## Computed surface energy and mean nearest-neighbour distance across films with (001) faces

This page gives calculated surface energy and mean nearest-neighbour distance for 7 films with (001) faces. The calculations were done in UPET at the PET-OMat-S level.

| crystal | crystal structure | film | surface energy (J/m²) | mean nearest-neighbour distance (Å) |
|---|---|---|---|---|
| LaC2(001) | I4/mmm | 9.8 Å | 0.9 | 1.71 |
| Pd4Se(001) | P-42_1c | 5.6 Å | 0.9 | 2.41 |
| TiNiSi2(001) | Pmmn | 14.5 Å | 1.0 | 2.38 |
| ScAg2(001) | I4/mmm | 9.0 Å | 1.2 | 2.93 |
| NbIrSi(001) | Pnma | 3.6 Å | 2.4 | 2.48 |
| Mn(001) | fcc | 7.0 Å | 2.5 | 2.51 |
| W5Mo2(001) | C2/m | 15.8 Å | 3.2 | 2.67 |

The largest mean nearest-neighbour distance in the table belongs to ScAg2(001) (2.93 Å), the smallest mean nearest-neighbour distance to LaC2(001) (1.71 Å). On the whole, the surface energy and the mean nearest-neighbour distance go up together: a higher surface energy tends to come with a larger mean nearest-neighbour distance. Mn(001) and ScAg2(001) do not follow this. The surface energy of Mn(001) is higher (2.5 J/m² versus 1.2 J/m²), but its mean nearest-neighbour distance of 2.51 Å is smaller than the 2.93 Å of ScAg2(001).